Computed Fermi velocities of crystals that contain nickel

Calculated with RPBE in SIESTA, the Fermi velocities of 12 crystals that contain nickel are collected in the table below. Before these calculations, all structures were relaxed with PBEsol. No calculation is involved in the mean atomic mass, which is taken from the formula.

```
crystal   structure  mean atomic mass (u)  mean Fermi velocity (×10⁵ m/s)
Ni3Si    Cu3Au type                 51.04                             1.6
Mn2CoNi        P2/m                 56.88                             2.5
TiNi      CsCl type                 53.28                             3.5
NiCu           R-3m                 61.12                             3.5
FeNiB2         Amm2                 34.04                             3.5
NiRu         P4/mmm                 79.88                             3.9
ZrNi      CsCl type                 74.96                             4.4
MnInNi2     Heusler                 71.79                             4.7
In2Ni         P-3m1                 96.11                             6.2
Al2Ni         P-3m1                 37.55                             6.3
NiSi2      fluorite                 38.29                             6.8
GaNi      CsCl type                 64.21                             6.9
```

For this set of crystals, Fermi velocity and mean atomic mass vary without any clear connection. A similar Fermi velocity does not imply a similar mean atomic mass: In2Ni and Al2Ni have 6.2 ×10⁵ m/s and 6.3 ×10⁵ m/s, but 96.11 u and 37.55 u.